### Table of density of states near the Fermi level, work function and mean nearest-neighbour distance for films with (100) faces

Listed here are 7 films with (100) faces with their density of states near the Fermi level, work function and mean nearest-neighbour distance, as calculated with revPBE in SIESTA.

```
crystal        crystal structure                     film  DOS within 0.2 eV of the Fermi level (states/eV per atom)  work function (eV)  mean nearest-neighbour distance (Å)
ZrCo2Si2(100)             I4/mmm                    7.4 Å                                                        1.1                4.16                                2.363
Ba3SrCa(100)                   –  11 Å, Ca at the surface                                                        0.8                1.07                                4.041
LaCuSbO(100)              P4/nmm                    8.2 Å                                                        0.4                2.69                                2.441
CsBa3Sr(100)                   –  11 Å, Cs at the surface                                                        1.1                0.52                                4.195
HfNi2Si2(100)             I4/mmm                    7.5 Å                                                        0.9                4.32                                2.376
Ba3SrLa(100)                   –  11 Å, La at the surface                                                        1.5                1.19                                3.995
Ba4Sr(100)                     –  11 Å, Ba at the surface                                                        0.9                0.56                                4.127
```

I find the highest density of states near the Fermi level for Ba3SrLa(100) and the lowest for LaCuSbO(100), at 1.5 states/eV per atom and 0.4 states/eV per atom respectively. Knowing the density of states near the Fermi level of a crystal in this table tells little about its work function.